We calculated the volume per atom and density of 18 crystals of space group P-4m2 with PBEsol as implemented in SIESTA 5.4.2, and the table that follows reports the values obtained. The column giving the mean atomic mass is determined by the formula of each crystal rather than by the calculations.

```
crystal      volume per atom (Å³)  density (g/cm³)  mean atomic mass (u)
La2InAgSb4                   27.0              7.6                   123
In2Ag2SnSb                   24.8              7.6                   114
GeSn3                        32.3              5.5                   107
In3AgAs2Te2                  31.2              5.7                   107
CuAgI2                       29.6              6.0                   106
Ca3Hf3Cd2C2                  20.6              7.3                    90
Cd3Cu7Ag2                    14.3              9.7                    83
Sc3AgAs2Te2                  27.4              4.9                    81
Cu2ICl                       22.8              5.3                    72
ZnSnS2                       25.7              4.0                    62
CuAgCl2                      21.1              4.8                    61
CsTiCuN2                     17.2              5.2                    54
ScTaO4                       10.4              7.7                    48
RbTiCuN2                     16.4              4.6                    45
Li3Mg2In2Ni                  16.8              4.4                    45
KTiCuN2                      15.6              3.8                    36
ScNbO4                       10.4              5.4                    34
TiAlN2                       11.3              3.8                    26
```

- The volume per atom increases steadily along KTiCuN2 15.6 Å³, RbTiCuN2 16.4 Å³, CsTiCuN2 17.2 Å³, a series in which one element descends through its group while the rest of the formula is kept.
- On the whole, the mean atomic mass is higher where the volume per atom is larger, even if not every pair of crystals follows this pattern.
- Not all crystals follow the trend, as ZnSnS2 and Ca3Hf3Cd2C2 show. The volume per atom is larger for ZnSnS2 (25.7 Å³ versus 20.6 Å³), but the mean atomic mass of ZnSnS2, 62 u, is lower than that of Ca3Hf3Cd2C2, 90 u.
- If only the 3 crystals that contain tin are considered, the average volume per atom is 27.6 Å³, whereas the other crystals give an average of 19.5 Å³.
- A close match in volume per atom between La2InAgSb4 and Sc3AgAs2Te2, 27.0 Å³ compared with 27.4 Å³, does not carry over to the mean atomic mass, which is 123 u for the former and 81 u for the latter.